**Films with (110) faces: calculated work function and surface energy**

We report the work function and surface energy of 10 films with (110) faces. All values were obtained from PBE calculations performed with Quantum ESPRESSO.

| crystal | crystal structure | film | work function (eV) | surface energy (J/m²) |
|---|---|---|---|---|
| LiSn(110) | P2/m | 10.8 Å | 3.81 | 0.4 |
| PdSe2(110) | Pa-3 | 8.8 Å | 4.89 | 0.5 |
| AuPd(110) | CsCl type | 11.4 Å | 5.29 | 1.1 |
| Al2Pt(110) | antifluorite | 12.6 Å | 4.50 | 1.3 |
| ZrTaC2(110) | P4/mmm | 9.2 Å | 3.43 | 1.4 |
| ZrTiC2(110) | P4/mmm | 4.5 Å | 3.35 | 1.5 |
| ZnNi(110) | P4/mmm | 11.5 Å | 4.49 | 1.6 |
| FeCo2Ge(110) | Heusler | 4.1 Å | 4.58 | 1.7 |
| WB(110) | I4_1/amd | 6.7 Å | 4.62 | 2.3 |
| MoB(110) | I4_1/amd | 5.5 Å | 4.71 | 2.8 |

The surface energy ranges from 0.4 J/m² for LiSn(110) to 2.8 J/m² for MoB(110). A comparison of the surface energy with the work function yields no discernible pattern across this set.